## Oxygen vacancies: maximum shift of a host atom, defect formation energy and outward shift of the neighbours

I run MACE-MPA-0 calculations in MACE for 15 oxygen vacancies, and the table shows the resulting maximum shift of a host atom, defect formation energy and outward shift of the neighbours.

| crystal | crystal structure | defect | max. shift of a host atom (Å) | defect formation energy (eV) | mean outward shift of neighbours (Å) |
|---|---|---|---|---|---|
| AlInCu2O4 | C2/m | O vacancy (next to 2 Al, 1 Cu and 1 In), −0.5% biaxial strain in the (001) plane, cell of 31 atoms | 0.8 | 4.21 | -0.1 |
| MgTiO3 | C2/m | O vacancy (5-fold site), cell of 29 atoms | 0.3 | 5.69 | 0.2 |
| MgZn2O3 | P3m1 | O vacancy (site 4 of 6), cell of 35 atoms | 0.3 | 4.24 | -0.3 |
| AlGa2InO6 | Cm | O vacancy (next to 2 Al), cell of 29 atoms | 0.7 | 5.90 | 0.1 |
| ScAl3O6 | Cm | O vacancy (next to 1 Al and 2 Sc), cell of 29 atoms | 0.3 | 7.22 | -0.1 |
| SiSn3O8 | Immm | O vacancy (next to 1 Si and 2 Sn), cell of 35 atoms | 0.2 | 3.78 | 0.0 |
| SrLaCuO4 | I4mm | O vacancy (next to 1 Cu and 1 La), cell of 34 atoms | 0.3 | 2.16 | 0.1 |
| Y2O3 | C2/m | O vacancy (site 3 of 5), cell of 29 atoms | 0.2 | 6.47 | 0.1 |
| ZrHf3O8 | I-42m | O vacancy (next to 1 Hf and 1 Zr), cell of 23 atoms | 0.2 | 5.77 | 0.1 |
| BaTiO3 | P4mm | O vacancy (2-fold site), cell of 39 atoms | 0.2 | 4.55 | 0.2 |
| ZrO2 | P2_1/c | O vacancy (3-fold site), cell of 23 atoms | 0.1 | 0.59 | 0.1 |
| GeSnO4 | Pmn2_1 | O vacancy (next to 3 Ge), cell of 23 atoms | 0.1 | 4.24 | 0.1 |
| CaTaO3 | cubic perovskite | O vacancy, cell of 39 atoms | 0.5 | 3.21 | -0.5 |
| SiO2 | P1 | O vacancy (site 5 of 8), cell of 23 atoms | 0.3 | 1.78 | -0.3 |
| TiO2 | rutile | O vacancy, cell of 23 atoms | 0.4 | -0.19 | 0.3 |

Of all the crystals here, the O vacancy in ScAl3O6 comes out with the highest defect formation energy (7.22 eV), while the O vacancy in TiO2 has the lowest (-0.19 eV). In this table, the defect formation energy does not follow the maximum shift of a host atom in any clear way. The mean defect formation energy is 5.78 eV among the crystals that contain aluminium (there are 3) and 3.52 eV among the others. The defects are neutral, and their energies refer to atoms exchanged with the pure elements.